Minimum direct gaps of crystals that contain aluminium

The table lists the minimum direct gaps of 10 crystals that contain aluminium, calculated with PBEsol0 in PySCF. We use crystal structures that PBEsol relaxed beforehand. The calculations do not produce the mean atomic mass. It follows from the formula.

| crystal | minimum direct gap (eV) | mean atomic mass (u) |
|---|---|---|
| Al2BiAs (R3m) | 0.785 | 84.47 |
| AlGa3Sb2As2 (P-4m2) | 1.601 | 78.69 |
| Al2SbAs (P-4m2) | 1.996 | 62.66 |
| AlBAs2 (P-4m2) | 2.019 | 46.91 |
| ScAlIn2N4 (P3m1) | 2.588 | 44.70 |
| Al2AsP (P-4m2) | 2.757 | 39.96 |
| Al2AsP (R3m) | 3.659 | 39.96 |
| AlBN2 (P-4m2) | 4.995 | 16.45 |
| GaAl3N4 (P-43m) | 5.303 | 25.84 |
| Al2GaN3 (P-3m1) | 5.961 | 27.62 |

The minimum direct gap ranges from 0.785 eV for Al2BiAs to 5.961 eV for Al2GaN3. As a rule, the minimum direct gap is smaller where the mean atomic mass is higher. Compare Al2GaN3 with AlBN2: the mean atomic mass is 27.62 u for Al2GaN3 and 16.45 u for AlBN2, while the minimum direct gap is 5.961 eV and 4.995 eV. So the crystal with the higher mean atomic mass here has the larger minimum direct gap. Crystals that contain nitrogen, 4 in this table, reach a mean minimum direct gap of 4.712 eV, while the others average 2.136 eV.